Crystals of three elements and their calculated net spin moment per atom and density of states near the Fermi level

The table below lists the net spin moment per atom and density of states near the Fermi level of 9 crystals of three elements, calculated at the r2SCAN-L level with VASP 6.6.1. The geometries were taken from earlier relaxations performed with PBEsol. The column of mean atomic masses is derived from the formulas and is not a result of the calculations.

| crystal | structure | mean atomic mass (u) | net moment per atom (μB) | DOS within 0.2 eV of the Fermi level (states/eV per atom) |
|---|---|---|---|---|
| MnNiGe | P6_3/mmc | 62.1 | 1.0 | 0.646 |
| BaMn2Si2 | I4/mmm | 60.7 | 0.0 | 0.495 |
| BaMn2Sn2 | I4/mmm | 96.9 | 0.0 | 0.327 |
| FeCo2Pd | P4/mmm | 70.0 | 1.6 | 0.803 |
| FeCo2Pt | P4/mmm | 92.2 | 1.6 | 0.836 |
| FeCo2Ni | P4/mmm | 58.1 | 1.6 | 0.805 |
| MnNiSn | P6_3/mmc | 77.4 | 1.2 | 0.600 |
| MnGaNi | P6_3/mmc | 61.1 | 1.1 | 0.574 |
| In2Fe4Co | R-3m | 73.1 | 1.5 | 0.579 |

The 5 crystals that contain manganese have a mean net spin moment per atom of 0.7 μB, while the remaining ones average 1.6 μB. The density of states near the Fermi level and the net spin moment per atom tend to increase together, so that crystals whose density of states near the Fermi level is higher mostly show a larger net spin moment per atom. For MnNiGe and In2Fe4Co the tendency does not hold. With 0.646 states/eV per atom, the density of states near the Fermi level of MnNiGe is higher than the 0.579 states/eV per atom of In2Fe4Co, yet its net spin moment per atom, 1.0 μB, is smaller than 1.5 μB.